For 8 crystals of space group I4/mcm that contain oxygen we have calculated the mean nearest-neighbour distance and lattice parameter c with WC, and the runs were done in SIESTA. The results are tabulated below.

| crystal | mean nearest-neighbour distance (Å) | c (Å) |
|---|---|---|
| LaLuO3 | 2.22 | 8.42 |
| SrHfO3 | 2.18 | 8.27 |
| LuYO3 | 2.18 | 8.22 |
| LuScO3 | 2.14 | 8.03 |
| PbTiO3 | 2.12 | 7.87 |
| SrTiO3 | 2.10 | 7.81 |
| CaTiO3 | 2.04 | 7.77 |
| ScAlO3 | 1.91 | 7.19 |

Of the crystals listed, LaLuO3 has the largest mean nearest-neighbour distance, at 2.22 Å, whilst ScAlO3 has the smallest, at 1.91 Å. Taken across the table, the crystals with the larger lattice parameter c mostly show the larger mean nearest-neighbour distance too.